The table lists surface energy, work function and band gap for 11 films that contain aluminium. I calculated every value with PBE, running VASP 6.6.1.

```
crystal          crystal structure    film  surface energy (J/m²)  work function (eV)  band gap (eV)
AlCo(010)                     C2/m   7.7 Å                   2.03                 4.7           0.00
ZnAl3FeNi3(110)               P4mm   4.1 Å                   1.61                 4.5           0.00
Al9Ir2(001)                 P2_1/c   8.7 Å                   1.58                 4.4           0.00
AlPd2(010)                    Pnma   8.2 Å                   1.56                 4.6           0.00
Al6Co(010)                    Immm   9.4 Å                   1.22                 4.4           0.00
Al4NiCu2(11-20)                R3m   5.5 Å                   1.16                 4.3           0.00
AlCu(110)                   P4/mmm   6.2 Å                   1.14                 4.4           0.00
Al5Ni(100)                    Cmmm   5.9 Å                   1.08                 4.5           0.00
Al6Cu(100)                    C2/m   8.9 Å                   1.00                 4.2           0.00
Zn2Al5(100)                   C2/m   9.4 Å                   0.80                 4.0           0.00
Al3Ag(100)                    C2/m  14.3 Å                   0.67                 4.1           0.00
```

Crystals with a larger work function mostly have a higher surface energy as well, though not in every case. Against this, Al5Ni(100) has a larger work function than Al9Ir2(001) (4.5 eV against 4.4 eV), while its surface energy is lower: 1.08 J/m² against 1.58 J/m².